# Formation energy, density and refractive index for crystals that contain antimony: calculated values

The following table holds calculated values of the formation energy, density and refractive index for 6 crystals that contain antimony. The calculations were done with PBE in the unnamed plane-wave code.

```
crystal            formation energy (eV/atom)  density (g/cm³)  long-wavelength refractive index
B6Sb (R-3m)                              0.03             4.26                              2.91
Na3SbSe2S2 (Fmm2)                       −0.75             3.31                              2.28
KSbS2 (R-3m)                            −0.70             3.50                              2.89
CaSb2O6 (P-31m)                         −1.85             5.04                              1.91
Na3SbSeS3 (R3m)                         −0.76             3.06                              2.23
Na3SbS4 (I-43m)                         −0.77             2.78                              2.18
```

When the crystals are sorted by formation energy, they stand in exactly the same order as when sorted by refractive index, without exception. The mean refractive index is 2.23 among the 3 crystals that contain sodium and 2.57 among the others. Of all crystals listed, B6Sb has the highest refractive index, at 2.91, and CaSb2O6 the lowest, at 1.91.